The table lists 17 crystals of three elements with their net spin moment per atom and density of states near the Fermi level, calculated with PBE in VASP. Prior to these calculations, all structures had been relaxed with PBEsol. The column of mean atomic mass was obtained from the formula alone.

| crystal | net moment per atom (μB) | mean atomic mass (u) | DOS within 0.2 eV of the Fermi level (states/eV per atom) |
|---|---|---|---|
| MnFe4Pt5 (P2/m) | 1.677 | 125 | 0.731 |
| FeCoNi (Imm2) | 1.578 | 58 | 1.107 |
| Mn3NiN (Pm-3m) | 1.466 | 48 | 0.993 |
| Mn2ZnAl (P4/mmm) | 1.266 | 51 | 0.682 |
| Mn5FeSn2 (Amm2) | 1.228 | 71 | 0.771 |
| MnCoNi6 (P4/mmm) | 1.094 | 58 | 1.145 |
| AlFeO3 (R32) | 0.938 | 26 | 0.566 |
| CrHg2Ge2 (Imm2) | 0.762 | 120 | 0.349 |
| MnFe3B4 (Pm) | 0.678 | 33 | 0.601 |
| BiFeO3 (R3c) | 0.638 | 63 | 0.598 |
| Co2Ni3Cu3 (P-4m2) | 0.606 | 61 | 1.190 |
| LuVO3 (Imma) | 0.400 | 55 | 0.528 |
| FeCoB2 (I-4m2) | 0.382 | 34 | 0.548 |
| CoPd6Pt (R-3m) | 0.374 | 112 | 1.260 |
| Ni2Cu2Rh (I4/mmm) | 0.280 | 69 | 1.400 |
| TaMnC2 (Amm2) | 0.219 | 65 | 0.534 |
| ScCoH2 (Pmmm) | 0.104 | 26 | 0.560 |

MnFe4Pt5 has the largest net spin moment per atom (1.677 μB) and ScCoH2 the smallest net spin moment per atom (0.104 μB). In this set, the density of states near the Fermi level and the net spin moment per atom appear unrelated. Averaged over the 7 crystals that contain manganese, the net spin moment per atom is 1.090 μB. Over the remaining crystals it is 0.606 μB. Similar density of states near the Fermi level, different net spin moment per atom: AlFeO3 has 0.566 states/eV per atom and 0.938 μB, ScCoH2 has 0.560 states/eV per atom and 0.104 μB.